The table below lists the formation energy and density of 17 crystals of space group P4mm that contain silicon, all calculated with PBE in VASP.

| crystal | formation energy (eV/atom) | density (g/cm³) |
|---|---|---|
| ScVSi2S2 | -0.820 | 3.88 |
| SrZrPd4Si4 | -0.697 | 6.79 |
| SrHfRu2Si2 | -0.526 | 7.05 |
| Pd3PtSi4 | -0.520 | 8.93 |
| CoPd3Si4 | -0.463 | 7.45 |
| CoNi2IrSi8 | -0.435 | 5.96 |
| CoNi2PtSi8 | -0.411 | 5.93 |
| FeCoNi2Si8 | -0.395 | 4.84 |
| CoPtRu2Si8 | -0.362 | 6.36 |
| SrZrCu4Si4 | -0.335 | 5.65 |
| Ta2Si3Ge | -0.332 | 9.44 |
| CoPdRu2Si8 | -0.307 | 5.54 |
| NbWSi2Ge2 | -0.232 | 8.78 |
| WMoSi2Ge2 | -0.195 | 9.18 |
| SrTi2Si2 | -0.183 | 2.92 |
| SrZrZn4Si4 | -0.117 | 5.10 |
| Cu2SiAsP | 0.191 | 5.26 |

The formation energy spans from -0.820 eV/atom for ScVSi2S2 to 0.191 eV/atom for Cu2SiAsP. For these crystals, the density and the formation energy seem to vary independently of each other.